Here we consider 11 films that contain phosphorus and report their ionisation energy, minimum direct gap and electron affinity, which were calculated at the PBE+D3(BJ) level with GPAW. The geometries were taken from an earlier relaxation with PBEsol.

```
crystal          crystal structure    film  ionisation energy (eV)  minimum direct gap (eV)  electron affinity (eV)
GaAlP2(11-20)                 P3m1   3.8 Å                     5.7                    2.238                    3.63
AlP(110)               zinc blende  13.6 Å                     5.7                    1.397                    4.68
Al4AsP3(010)                    Cm   9.8 Å                     5.6                    1.154                    4.69
BP(10-10)                 wurtzite   5.5 Å                     5.4                    1.664                    4.52
AlGaInP3(010)                 Imm2   7.9 Å                     5.4                    1.596                    4.16
GaP(110)               zinc blende   5.8 Å                     5.4                    0.814                    4.94
Ga2PN(11-20)                  P3m1   7.0 Å                     5.3                    1.162                    4.12
AlIn2P3(010)                  Imm2   6.1 Å                     5.2                    0.938                    4.51
Al5AsP4(100)                   I-4   4.4 Å                     5.2                    0.450                    4.98
Ga3SbAsP(11-20)               P3m1   6.1 Å                     4.9                    0.358                    4.65
InBP2(11-20)                   R3m   5.4 Å                     4.2                    0.445                    4.04
```

In most cases, a crystal with a larger minimum direct gap than another also has a higher ionisation energy. An example of an exception is provided by BP(10-10) and AlP(110). The minimum direct gap is larger for BP(10-10) (1.664 eV) than for AlP(110) (1.397 eV), but the ionisation energy is lower for BP(10-10), at 5.4 eV against 5.7 eV. The 3 crystals that contain arsenic have a mean minimum direct gap of 0.654 eV, compared with 1.282 eV for the rest.